## Gap between filled and empty levels, outward shift of the neighbours and maximum shift of a host atom of point defects in crystals that contain sulfur from calculation

Calculations with VASP 6.6.1 at the r2SCAN+D3(BJ) level yielded the gap between filled and empty levels, outward shift of the neighbours and maximum shift of a host atom reported below for 10 point defects in crystals that contain sulfur.

| crystal | crystal structure | defect | gap between filled and empty levels (eV) | mean outward shift of neighbours (Å) | max. shift of a host atom (Å) |
|---|---|---|---|---|---|
| SiS2 | Ibam | Si vacancy, cell of 35 atoms | 2.648 | -0.4 | 0.9 |
| W2Se3S | C2/m | Se-on-S antisite, cell of 24 atoms | 1.073 | 0.0 | 0.0 |
| Ga8Te4Se3S | P3m1 | S-on-Te antisite (site 3 of 4), cell of 48 atoms | 0.611 | -0.1 | 0.1 |
| BiSCl | Pnma | Bi vacancy, cell of 23 atoms | 0.578 | -0.5 | 2.3 |
| WMo3Se2S6 | Cm | Mo vacancy (site 1 of 3), cell of 23 atoms | 0.095 | 0.0 | 0.5 |
| W2Mo2TeS7 | P3m1 | S vacancy (site 1 of 7), cell of 35 atoms | 0.000 | 0.0 | 0.1 |
| Mo4Se5S3 | Cm | Se-on-Mo antisite (site 4 of 4), cell of 24 atoms | 0.000 | 0.1 | 0.2 |
| Mo2TeSeS2 | P3m1 | Se-on-Mo antisite (next to 3 S and 3 Te), cell of 24 atoms | 0.000 | 0.1 | 0.2 |
| HfSnS4 | P-3m1 | Sn-on-S antisite (next to 3 Sn), cell of 24 atoms | 0.000 | 0.0 | 0.1 |
| SbAsS3 | C2/m | S-on-As antisite, cell of 30 atoms | 0.000 | 0.3 | 0.8 |

A mean gap between filled and empty levels of 0.024 eV is found for the 4 crystals that contain molybdenum, against 0.818 eV for the remaining crystals. In general, a larger gap between filled and empty levels goes along with a smaller outward shift of the neighbours in this set. For the Se-on-S antisite in W2Se3S and the Bi vacancy in BiSCl the tendency does not hold. With 1.073 eV, the gap between filled and empty levels of the Se-on-S antisite in W2Se3S is larger than the 0.578 eV of the Bi vacancy in BiSCl, yet its outward shift of the neighbours, 0.0 Å, is larger than -0.5 Å.